### The shear modulus, refractive index, static permittivity and elastic constant C12 of crystals of three elements

The table below lists the shear modulus, refractive index, static permittivity and elastic constant C12 of 8 crystals of three elements. I calculated all values with PBE in VASP.

```
crystal           shear modulus (GPa)  long-wavelength refractive index  static relative permittivity  C12 (GPa)
ScInN2 (P3m1)                   47.92                               2.6                            13        110
InB3N4 (P-43m)                 141.60                               2.4                            14        173
Mg4TeSe3 (P-43m)                15.15                               2.2                             8         36
ScIn3O6 (R3)                    63.34                               2.2                            15        136
MgGeO3 (R-3)                    94.22                               1.9                            11        128
Cs2IBr (P4/mmm)                  5.66                               1.7                            10          4
Sr3PbF8 (Pm-3m)                 29.11                               1.6                            11         43
Cs2PbF6 (Fm-3m)                  4.35                               1.5                             8          9
```

The highest shear modulus in the table belongs to InB3N4, at 141.60 GPa, and the lowest to Cs2PbF6, at 4.35 GPa. As a tendency, the shear modulus and the elastic constant C12 rise together in this table. The tendency does not hold for MgGeO3 and ScIn3O6. The shear modulus of MgGeO3 is 94.22 GPa and that of ScIn3O6 is 63.34 GPa, but the elastic constant C12 of MgGeO3, 128 GPa, is lower than the 136 GPa of ScIn3O6. If I take the 3 crystals that contain indium, their shear moduli average 84.29 GPa. For the rest of the table the average is 29.70 GPa.